## How crystals of space group P-3m1 differ in densities

Here are 11 crystals of space group P-3m1, with their densities as calculated with PBE using the unnamed plane-wave code. Of all the numbers in the table, only the mean atomic mass is fixed by the formula instead of calculated.

\begin{tabular}{lrr}
\hline
crystal & density (g/cm³) & mean atomic mass (u) \\
\hline
W2N & 17.1 & 127.23 \\
W2Mo & 16.0 & 154.54 \\
Mo2H3 & 8.3 & 38.98 \\
TaN & 12.7 & 97.48 \\
Ti3W2 & 10.1 & 102.26 \\
Zn6O & 6.9 & 58.33 \\
Si2Sn & 3.9 & 58.29 \\
CuAu2Cl3 & 7.9 & 93.97 \\
Na3F2 & 1.5 & 21.39 \\
Li3Os & 5.8 & 52.76 \\
SnC2 & 3.8 & 47.58 \\
\hline
\end{tabular}

Looking at density alone, W2N leads with 17.1 g/cm³, and Na3F2 trails with 1.5 g/cm³. Where the density is higher, the mean atomic mass is mostly higher too. Not every pair fits. With a density of 8.3 g/cm³, Mo2H3 is ahead of Si2Sn at 3.9 g/cm³, but its mean atomic mass of 38.98 u is lower than the 58.29 u of Si2Sn. Why would Si2Sn be less dense than Mo2H3 when its atoms are heavier? Its volume per atom is 24.9 Å³, against 7.8 Å³ for Mo2H3, and that accounts for the difference. The 3 crystals that contain tungsten have a mean density of 14.4 g/cm³, the others one of 6.3 g/cm³.